The table below covers 9 films with (010) faces. The electron affinity, ionisation energy, minimum direct gap and surface energy in it were calculated with PBE, using GPAW.

```
crystal	crystal structure	film	electron affinity (eV)	ionisation energy (eV)	minimum direct gap (eV)	surface energy (J/m²)
Ga3Sb2As(010)	Imm2	19.3 Å	4.36	4.556	0.20	0.451
Ge2Sn2C(010)	Cm	5.9 Å	3.93	4.325	0.39	0.295
AlGaIn2Sb4(010)	Cm	11.4 Å	4.03	4.626	0.59	0.409
AlGa2SbAs2(010)	Cm	6.3 Å	4.73	4.971	0.67	0.582
GeSnO4(010)	P2_12_12	7.7 Å	6.09	7.369	1.30	1.153
YScInN3(010)	Imm2	7.1 Å	2.68	3.891	1.40	0.915
KYC4(010)	C2/m	9.7 Å	3.04	5.483	2.48	0.624
HfTiO4(010)	Pc	15.0 Å	4.36	7.260	2.90	1.310
SiGeO4(010)	P2_1/c	4.4 Å	5.58	8.646	3.08	0.807
```

A crystal with a higher surface energy here usually also has a larger minimum direct gap, though it isn't a strict rule. Not every crystal fits, though. GeSnO4(010) has a surface energy of 1.153 J/m² against 0.624 J/m² for KYC4(010), but its minimum direct gap, at 1.30 eV, is smaller than the 2.48 eV of KYC4(010).